For 6 crystals of space group P-3m1 that contain tin, the table gives the shear modulus, volume per atom and minimum direct gap as calculated with PBEsol in VASP 6.6.1.

| crystal | shear modulus (GPa) | volume per atom (Å³) | minimum direct gap (eV) |
|---|---|---|---|
| SiSn | 19 | 26.465 | 0.17 |
| Mg4ZnSnO6 | 70 | 10.369 | 1.07 |
| Mg2SnS3 | 40 | 19.625 | 1.35 |
| Ba2SnS3 | 25 | 29.155 | 1.59 |
| Ce2SnO6 | 70 | 12.473 | 1.71 |
| BaSnP2O8 | 41 | 14.753 | 3.66 |

Averaged over the 3 crystals that contain oxygen, the shear modulus is 60 GPa, compared with 28 GPa for the rest. A larger volume per atom mostly goes with a lower shear modulus in this table. The tendency does not hold for Ba2SnS3 and SiSn: Ba2SnS3 has the larger volume per atom, 29.155 Å³ against 26.465 Å³, but a higher shear modulus, 25 GPa against 19 GPa.